Comparing lattice parameter a, density and band gap among crystals of space group Fm-3m that contain oxygen

For 10 crystals of space group Fm-3m that contain oxygen, the lattice parameter a, density and band gap were computed with PBE. The program used was SIESTA. The table summarises the results.

\begin{tabular}{lrrr}
\hline
crystal & a (Å) & density (g/cm³) & band gap (eV) \\
\hline
Ba2LuTaO6 & 8.456 & 7.982 & 3.38 \\
Ba2YTaO6 & 8.518 & 6.884 & 3.33 \\
La2ScInO6 & 8.255 & 6.300 & 2.65 \\
Ba2ScNbO6 & 8.299 & 5.908 & 2.61 \\
Ti2SnPbO6 & 7.914 & 6.937 & 1.30 \\
Mg2ZrSnO6 & 8.167 & 4.323 & 0.81 \\
La2ScTiO6 & 8.025 & 5.997 & 0.00 \\
Ba2TiRuO6 & 8.054 & 6.606 & 0.00 \\
Ba2RuSnO6 & 8.298 & 6.865 & 0.00 \\
Sr2MgReO6 & 7.963 & 6.336 & 0.00 \\
\hline
\end{tabular}

Among these crystals, the lattice parameter a is largest for Ba2YTaO6 and smallest for Ti2SnPbO6, with values of 8.518 Å and 7.914 Å respectively. Broadly speaking, the lattice parameter a increases with the band gap in this set, so that a larger band gap generally means a larger lattice parameter a. The tendency does not hold for every pair. Compare Ti2SnPbO6 and Ba2RuSnO6: Ti2SnPbO6 has the larger band gap (1.30 eV against 0.00 eV), while its lattice parameter a is smaller (7.914 Å against 8.298 Å). If we separate the 3 crystals that contain titanium from the rest, we find an average lattice parameter a of 7.998 Å for this group and 8.279 Å for the remaining crystals.